Computed net spin moment per atom, maximum zone-centre phonon frequency without LO shift and volume per atom for a set of crystals of two elements

The following table gives calculated values for the net spin moment per atom, maximum zone-centre phonon frequency without LO shift and volume per atom of 9 crystals of two elements. The calculations were carried out in VASP with PBEsol.

```
crystal	net moment per atom (μB)	max. phonon at Γ, no LO shift (cm⁻¹)	volume per atom (Å³)
GdN (rock salt)	3.5	157.16	14.93
ZnFe3 (Cu3Au type)	1.7	303.31	11.49
Co6Ir (R-3)	1.3	251.44	10.95
MnAu2 (I4/mmm)	1.3	190.07	15.99
Mn3Si (Cu3Au type)	1.2	375.89	11.08
VSe (NiAs type)	1.0	253.46	16.68
TiF2 (fluorite)	0.7	366.61	11.04
ZnNi3 (Cu3Au type)	0.3	283.91	10.93
CeAl4 (I4/mmm)	0.1	405.90	19.83
```

Broadly speaking, the net spin moment per atom decreases as the maximum zone-centre phonon frequency without LO shift increases in this set, so that a higher maximum zone-centre phonon frequency without LO shift generally means a smaller net spin moment per atom. The tendency does not hold for every pair. Compare Mn3Si and ZnNi3: Mn3Si has the higher maximum zone-centre phonon frequency without LO shift (375.89 cm⁻¹ against 283.91 cm⁻¹), while its net spin moment per atom is larger (1.2 μB against 0.3 μB). A further exception concerns ZnFe3 and VSe: ZnFe3 has the higher maximum zone-centre phonon frequency without LO shift (303.31 cm⁻¹ against 253.46 cm⁻¹), yet its net spin moment per atom is larger than that of VSe (1.7 μB against 1.0 μB).